Calculations with HSE06, carried out in the unnamed plane-wave code, gave the maximum atomic spin moment, degree of spin polarisation near the Fermi level and density of states near the Fermi level of 9 crystals that contain manganese shown in the table. All crystal structures had been relaxed with PBEsol before these calculations. The mean atomic mass in the table was obtained from the chemical formula and was not a result of the calculations.

| crystal | structure | max. spin moment of an atom (μB) | mean atomic mass (u) | degree of spin polarisation (%) | DOS within 0.2 eV of the Fermi level (states/eV per atom) |
|---|---|---|---|---|---|
| MnAl | CsCl type | 3.5 | 41 | 34 | 0.316 |
| MnInPd2 | Heusler | 4.5 | 96 | 13 | 0.323 |
| Mn2ZnO6 | P-31m | 2.6 | 30 | 100 | 0.119 |
| MnAlCo2 | Heusler | 3.5 | 50 | 57 | 0.727 |
| MnNiSi | P6_3/mmc | 3.8 | 47 | 33 | 0.263 |
| Mn3Sn | P6_3/mmc | 3.6 | 71 | 29 | 0.408 |
| LaMnPO | P4/nmm | 3.4 | 60 | 46 | 0.215 |
| MnNiSn | P6_3/mmc | 4.1 | 77 | 28 | 0.274 |
| MnGaNi | P6_3/mmc | 4.0 | 61 | 15 | 0.270 |

A tendency was seen for the maximum atomic spin moment to be smaller in crystals with a higher degree of spin polarisation near the Fermi level. An exception was MnAlCo2, whose degree of spin polarisation near the Fermi level of 57 % exceeded the 46 % of LaMnPO, while its maximum atomic spin moment of 3.5 μB was larger than the 3.4 μB of LaMnPO. With 4.5 μB, MnInPd2 showed the largest maximum atomic spin moment of all entries. At the other end, the maximum atomic spin moment of Mn2ZnO6 was 2.6 μB.